Surface energy and band gap in films with (110) faces that contain hydrogen, computed values

Below are surface energy and band gap for 10 films with (110) faces that contain hydrogen. All numbers come from PBE calculations run in VASP.

```
crystal         crystal structure    film  surface energy (J/m²)  band gap (eV)
FeH4Cl2O2(110)               C2/m   5.8 Å                  0.089           0.00
NaLiGaH2(110)                I4mm   6.4 Å                  0.172           0.00
KBH4(110)                   F-43m   4.7 Å                  0.176           5.44
NaH(110)                rock salt   5.1 Å                  0.477           2.24
SrH2(110)                fluorite  10.4 Å                  0.477           1.45
LaH3(110)                   Fm-3m   7.9 Å                  0.680           1.08
LuH2(110)                fluorite  10.6 Å                  1.237           0.00
NiH(110)                rock salt   5.3 Å                  1.505           0.00
TiH2(110)                fluorite   4.7 Å                  1.579           0.00
AlHO2(110)                   Pnma   6.9 Å                  2.032           3.12
```

Here the band gap gives no useful hint about the surface energy.